This table gives calculated values of the band gap and electron affinity for 9 films with (100) faces that contain arsenic, obtained with PBE in VASP. The structures were not relaxed with the method used here but were obtained earlier with PBEsol.

```
crystal          crystal structure    film  band gap (eV)  electron affinity (eV)
Al2GaAs3(100)                 Imm2   6.0 Å           0.25                    4.97
CuAsS(100)                    Pnma  11.3 Å           0.19                    4.14
GaIn2Sb2As(100)               Imm2   8.8 Å           0.78                    3.80
GaIn2As3(100)                I-4m2   6.3 Å           0.26                    4.57
AlGa2Sb2As(100)               Imm2   8.5 Å           0.51                    4.13
AlGa4As3P2(100)              I-4m2   7.9 Å           1.06                    4.09
In3As2P(100)                  Imm2   8.5 Å           1.02                    3.96
Al6SbAs2P3(100)                 C2  18.0 Å           0.79                    4.46
LiBeAs(100)                 P4/nmm   3.7 Å           1.41                    2.47
```

In most of the table, where the electron affinity is larger, the band gap is smaller. GaIn2As3(100) and CuAsS(100) run against this tendency. Although the electron affinity of GaIn2As3(100) is larger, 4.57 eV as against 4.14 eV, its band gap (0.26 eV) is larger than that of CuAsS(100) (0.19 eV). In the same way, the band gap of AlGa4As3P2(100) (1.06 eV) is larger than that of GaIn2Sb2As(100) (0.78 eV), even though AlGa4As3P2(100) has the larger electron affinity of the two (4.09 eV and 3.80 eV respectively). Similar electron affinities do not imply similar band gaps. CuAsS(100) has an electron affinity of 4.14 eV and AlGa4As3P2(100) one of 4.09 eV, yet their band gaps are 0.19 eV and 1.06 eV. Of the crystals listed, LiBeAs(100) has the largest band gap, 1.41 eV, and CuAsS(100) has the smallest, 0.19 eV. Of the crystals in the table, 3 contain phosphorus. Their mean band gap is 0.96 eV, against 0.57 eV for the remaining crystals.